# Crystals that contain tellurium compared by band gap and density

This table covers 15 crystals that contain tellurium and gives band gap and density for each. The values come from r2SCAN calculations run in GPAW.

| crystal | structure | band gap (eV) | density (g/cm³) |
|---|---|---|---|
| Mg2AlCuTe4 | I-42m | 1.9 | 4.424 |
| ZnBeTeS | R3m | 1.4 | 4.564 |
| Zn4Te3Se | R3m | 1.2 | 5.585 |
| AlTlTe2 | I4/mcm | 0.9 | 6.338 |
| MgPbTeSe | R3m | 0.8 | 6.568 |
| Sc2BeP2Te | P-6m2 | 0.7 | 3.301 |
| Pb4Te3Se | Pm-3m | 0.3 | 8.009 |
| ZnHgTeS | Pmm2 | 0.2 | 6.557 |
| RhTe2 | Pa-3 | 0.0 | 8.671 |
| ZnTe | NiAs type | 0.0 | 6.804 |
| CdAu2GeTe4 | I-42m | 0.0 | 7.176 |
| In2TeSe | P4/mmm | 0.0 | 6.986 |
| SnTe | CsCl type | 0.0 | 7.034 |
| Hg6TeSeS4 | P3m1 | 0.0 | 7.516 |
| Cu3BiTe4 | Fmm2 | 0.0 | 6.604 |

Density and band gap run in opposite directions, as a rule. A higher density mostly comes with a smaller band gap. Pb4Te3Se and ZnTe go against this. Pb4Te3Se has the higher density (8.009 g/cm³ against 6.804 g/cm³) but the larger band gap (0.3 eV against 0.0 eV). In density, MgPbTeSe and Cu3BiTe4 are close, at 6.568 g/cm³ and 6.604 g/cm³. In band gap they are far apart, at 0.8 eV and 0.0 eV. The density of RhTe2 is the highest here, at 8.671 g/cm³. That of Sc2BeP2Te is the lowest, at 3.301 g/cm³.